The densities of states near the Fermi level of crystals of four elements

The following table summarises calculated densities of states near the Fermi level for 12 crystals of four elements, obtained with WC in FLEUR. Structural relaxation had been carried out with PBE+D3(BJ) before the properties were calculated. Unlike the other columns, the mean atomic mass does not come from the calculations. It is fixed by the formula of each crystal.

| crystal | structure | DOS within 0.2 eV of the Fermi level (states/eV per atom) | mean atomic mass (u) |
|---|---|---|---|
| HgPbSeS | P-6m2 | 0.20 | 129.71 |
| TaWSeS3 | P3m1 | 0.43 | 89.99 |
| TaMoSb2Cl2 | P-6m2 | 0.59 | 98.55 |
| LiDyPCl | R3m | 3.69 | 58.97 |
| NbAlBi2Cl2 | P2/m | 0.64 | 101.46 |
| ScVTe2Se2 | P-6m2 | 0.63 | 84.84 |
| TaMoAs2Cl2 | P-6m2 | 0.62 | 82.94 |
| TaMoP2Cl2 | P-6m2 | 0.66 | 68.29 |
| NbAlAs2Cl2 | P2/m | 0.48 | 56.77 |
| TaMoN2Cl2 | P-6m2 | 0.51 | 62.64 |
| GaSbTeSe2 | R3m | 0.17 | 95.41 |
| ScTaTe2Se2 | P-6m2 | 0.89 | 106.51 |

The density of states near the Fermi level ranges from 0.17 states/eV per atom for GaSbTeSe2 to 3.69 states/eV per atom for LiDyPCl. No clear relation between the mean atomic mass and the density of states near the Fermi level is apparent in this table. For TaMoN2Cl2 0.51 states/eV per atom, TaMoP2Cl2 0.66 states/eV per atom, TaMoAs2Cl2 0.62 states/eV per atom, TaMoSb2Cl2 0.59 states/eV per atom, the steps down the group of the varying element do not shift the density of states near the Fermi level in a single direction.